### Effective electron mass and minimum direct gap of crystals that contain zinc

Calculated values of the effective electron mass and minimum direct gap for 14 crystals that contain zinc are collected in the table. The calculations used LAK in VASP 6.6.1. The crystal structures were relaxed beforehand with PBEsol, a different method from the one used for these values. Unlike the other columns, the mean atomic mass is not calculated but taken from the formula.

| crystal | electron mass (mₑ) | mean atomic mass (u) | minimum direct gap (eV) |
|---|---|---|---|
| ZnCdHgSe3 (Imm2) | 0.09 | 102.5 | 0.903 |
| Zn6TeS5 (P3m1) | 0.22 | 56.7 | 1.000 |
| MgZn3TeS3 (P3m1) | 0.23 | 55.5 | 1.129 |
| Na2Zn2CS (P4mm) | 0.20 | 36.8 | 1.543 |
| Zn4HgSe2S3 (R3m) | 0.19 | 71.6 | 1.672 |
| ZnPbTe2 (P-4m2) | 0.24 | 131.9 | 1.673 |
| CaZn3O4 (P3m1) | 0.27 | 37.5 | 1.676 |
| Zn4SiSnO8 (C2/m) | 0.28 | 38.3 | 2.202 |
| ScZn2CuS4 (I-42m) | 0.75 | 45.9 | 2.371 |
| Zn5SeS4 (R3m) | 0.21 | 53.4 | 2.674 |
| MgZnO2 (I-42d) | 0.31 | 30.4 | 2.764 |
| Mg2ZnCdO4 (P4/mmm) | 0.25 | 36.3 | 3.271 |
| MgZn2S3 (Pmn2_1) | 0.25 | 41.9 | 3.543 |
| Hf2ZnO5 (Cmcm) | 0.47 | 62.8 | 4.656 |

In most cases, a crystal with a larger minimum direct gap also has a larger effective electron mass. The tendency does not hold for MgZn2S3 and ScZn2CuS4: MgZn2S3 has the larger minimum direct gap, 3.543 eV against 2.371 eV, but a smaller effective electron mass, 0.25 mₑ against 0.75 mₑ. The 3 crystals that contain selenium have a mean effective electron mass of 0.16 mₑ. For the others, the mean is 0.32 mₑ. At the top of the range of effective electron mass is ScZn2CuS4 with 0.75 mₑ. At the bottom is ZnCdHgSe3 with 0.09 mₑ.